For 13 point defects in crystals that contain oxygen, the gap between filled and empty levels and maximum atomic spin moment given below were computed with VASP at the optB88-vdW level. The crystal structures were relaxed beforehand with PBEsol.

| crystal | crystal structure | defect | gap between filled and empty levels (eV) | max. spin moment of an atom (μB) |
|---|---|---|---|---|
| InFe3O6 | R3 | Mg-doped, cell of 40 atoms | 0.000 | 3.652 |
| NbPO5 | P4/nmm | O vacancy (next to 1 Nb), cell of 27 atoms | 0.021 | 1.108 |
| SiO2 | P2_1 | Si vacancy (site 1 of 2), cell of 35 atoms | 1.001 | 0.765 |
| ScInCu2O4 | P-3m1 | Cu-on-In antisite, −1% biaxial strain in the (0001) plane, cell of 32 atoms | 0.054 | 0.740 |
| LiTaO3 | R3c | Ta-on-Li antisite, cell of 40 atoms | 0.104 | 0.688 |
| SiSn3O8 | Cmmm | N-doped, cell of 24 atoms | 1.049 | 0.569 |
| ScInSi2O7 | C2 | N-doped, cell of 33 atoms | 0.741 | 0.507 |
| K3Ta2NbO9 | P4/mmm | F interstitial, cell of 31 atoms | 1.115 | 0.466 |
| Mg2SiGeO6 | R3 | Ge vacancy, cell of 39 atoms | 0.000 | 0.466 |
| K2TaSbO6 | Fm-3m | N-doped, cell of 40 atoms | 0.000 | 0.451 |
| SrAu2O4 | I4_1/a | Au vacancy, cell of 27 atoms | 0.000 | 0.400 |
| YNbGe2O8 | I-4 | Nb-on-Ge antisite (site 2 of 2), cell of 24 atoms | 0.000 | 0.395 |
| GeO2 | P3_221 | 11.1% Al | 0.052 | 0.197 |

A comparison of the maximum atomic spin moment with the gap between filled and empty levels yields no discernible pattern across this set. The mean gap between filled and empty levels is 0.698 eV for the 4 crystals that contain silicon and 0.150 eV for all others.